The table lists the band gap, lattice parameter c and lattice parameter b of 6 crystals of space group Pmn2_1 that contain arsenic, calculated at the SCAN level with VASP.

| crystal | band gap (eV) | c (Å) | b (Å) |
|---|---|---|---|
| Ga2AsP | 1.1 | 6.4486 | 6.78 |
| Al2AsP | 2.0 | 6.4574 | 6.80 |
| In2AsP | 0.4 | 6.9414 | 7.29 |
| InBAsP | 0.5 | 5.3344 | 7.60 |
| AlInAsP | 1.7 | 5.7717 | 8.15 |
| Al2SbAs | 1.1 | 5.8975 | 8.39 |

A comparison of the lattice parameter c with the band gap yields no discernible pattern across this set. Averaged over the 3 crystals that contain aluminium, the band gap is 1.6 eV. The other crystals average 0.7 eV.